Values of band gap, surface energy, ionisation energy and electron affinity in films that contain copper

Calculations with PBEsol, run in Quantum ESPRESSO, provide the band gap, surface energy, ionisation energy and electron affinity of the 18 films that contain copper below.

```
crystal            crystal structure    film  band gap (eV)  surface energy (J/m²)  ionisation energy (eV)  electron affinity (eV)
CsCuO(100)                      Cmcm   5.9 Å           0.73                  0.185                   1.935                   1.205
La2CuAgSi2(11-20)              P-6m2   4.2 Å           0.15                  1.251                   3.528                   3.379
SrCu2S2(100)                  I4/mmm  11.2 Å           0.33                  0.912                   3.830                   3.502
YCuO2(11-20)                    R-3m   7.0 Å           2.13                  1.010                   4.003                   1.871
Sc2CuGeN4(11-20)               P-6m2   6.8 Å           0.23                  0.677                   4.010                   3.779
Ga2InCuO4(11-20)               P-6m2   4.5 Å           0.33                  1.206                   4.551                   4.220
In2CuAuO4(010)                  C2/m   8.3 Å           0.17                  0.961                   4.614                   4.443
ScIn2Cu3O6(010)                 C2/m   4.9 Å           0.76                  1.015                   4.625                   3.861
AlCuO2(11-20)               P6_3/mmc   7.1 Å           1.54                  1.495                   4.646                   3.107
CuI(10-10)                  wurtzite  10.9 Å           1.50                  0.156                   4.649                   3.152
Cu2O(111)                      Pn-3m   9.7 Å           0.58                  0.913                   4.860                   4.281
TlCuSe2(110)                   I-42d   8.3 Å           0.18                  0.353                   4.921                   4.740
Cu2AgCl3(100)                  I-4m2   5.7 Å           1.13                  0.035                   5.063                   3.935
GaCuSe2(110)                   I-42d   5.9 Å           0.59                  0.398                   5.312                   4.724
GaCu2BS4(100)                    I-4   7.6 Å           1.23                  1.126                   5.399                   4.169
AlCuSe2(110)                   I-42d   5.9 Å           0.63                  0.411                   5.492                   4.861
CuAgBr2(11-20)                   R3m   6.1 Å           1.42                  0.023                   5.543                   4.122
TaCuO3(11-20)                   R-3c  10.3 Å           1.27                  0.923                   5.769                   4.497
```

- The table shows a tendency for the ionisation energy to be higher when the electron affinity is larger.
- Compared with Cu2AgCl3(100), In2CuAuO4(010) has a larger electron affinity (4.443 eV against 3.935 eV) and still an ionisation energy that is lower (4.614 eV against 5.063 eV).
- TaCuO3(11-20) shows the highest ionisation energy in the table, at 5.769 eV, while CsCuO(100) shows the lowest ionisation energy, at 1.935 eV.